**Calculated elastic constant C44 and formation energy for crystals of space group R3m that contain nitrogen**

For 10 crystals of space group R3m that contain nitrogen I calculated the elastic constant C44 and formation energy with PET-OMAD-S, using UPET, and collected the results below.

| crystal | C44 (GPa) | formation energy (eV/atom) |
|---|---|---|
| BaSrIN | 20.0 | -1.19 |
| YAlN2 | 21.2 | -1.27 |
| Ga3In2As4N | 22.9 | -0.06 |
| InBSbN | 26.3 | 0.05 |
| InBAsN | 42.0 | -0.13 |
| TaMoCN | 111.2 | -0.59 |
| Zr3VC2N2 | 174.0 | -1.27 |
| Hf3VC2N2 | 185.0 | -1.31 |
| Ti3VC2N2 | 187.7 | -1.33 |
| Ti5V2C2N5 | 195.3 | -1.50 |

Elastic constant C44 and formation energy tend to move in opposite directions here. The crystals with a higher elastic constant C44 mostly show a lower formation energy. Compare InBSbN and BaSrIN: InBSbN has an elastic constant C44 of 26.3 GPa and BaSrIN one of 20.0 GPa, so InBSbN has the higher elastic constant C44. Its formation energy is higher, though: 0.05 eV/atom for InBSbN, -1.19 eV/atom for BaSrIN.